Below are 18 films that contain zirconium. Their mean nearest-neighbour distance, work function and surface energy come from PBE calculations run in the unnamed plane-wave code.

\begin{tabular}{lrrrrr}
\hline
crystal & crystal structure & film & mean nearest-neighbour distance (Å) & work function (eV) & surface energy (J/m²) \\
\hline
ZrTi2C3(10-10) & P-3m1 & 5.5 Å & 2.019 & 4.133 & 3.808 \\
ZrTiN2(11-20) & R-3m & 7.8 Å & 2.093 & 2.885 & 2.498 \\
ZrHf5N6(10-10) & P-62m & 4.7 Å & 2.109 & 3.805 & 2.489 \\
ZrNiRuSi2(100) & I-4m2 & 5.8 Å & 2.405 & 4.447 & 2.278 \\
ZrHfSi2(010) & Pmc2\_1 & 10.6 Å & 2.574 & 3.861 & 2.274 \\
ZrWSi2(010) & Pmc2\_1 & 15.0 Å & 2.531 & 3.464 & 1.937 \\
Zr3HfO8(010) & Immm & 3.5 Å & 2.061 & 5.767 & 1.863 \\
ZrHf(11-20) & WC type & 12.9 Å & 3.068 & 3.106 & 1.742 \\
ZrTi2O(100) & Cmmm & 4.7 Å & 2.148 & 3.773 & 1.737 \\
ZrNb2(010) & Fmmm & 9.9 Å & 2.834 & 4.284 & 1.730 \\
ZrTiInN(11-20) & P-6m2 & 6.4 Å & 2.283 & 3.322 & 1.575 \\
CaZrSi2(010) & Amm2 & 8.2 Å & 2.640 & 3.617 & 1.503 \\
ZrTiC2(110) & P4/mmm & 11.4 Å & 2.211 & 4.112 & 1.461 \\
LuZrAu4(100) & C2/m & 8.9 Å & 2.917 & 4.848 & 1.336 \\
LiZrNbCu(010) & Pmm2 & 10.9 Å & 2.629 & 3.889 & 1.328 \\
LiZrTa(10-10) & P6\_3/mmc & 16.5 Å & 2.692 & 3.390 & 1.262 \\
SrZrGa2Ag2(100) & Imm2 & 6.4 Å & 2.750 & 3.323 & 1.035 \\
Zr3Te2S(10-10) & R32 & 5.5 Å & 2.697 & 3.895 & 0.870 \\
\hline
\end{tabular}

The work function is largest for Zr3HfO8(010) (5.767 eV) and smallest for ZrTiN2(11-20) (2.885 eV). In this table the mean nearest-neighbour distance and the work function show no clear relation. The mean nearest-neighbour distance is almost equal for ZrTiN2(11-20) (2.093 Å) and Zr3HfO8(010) (2.061 Å), but the work function is 2.885 eV for the first and 5.767 eV for the second.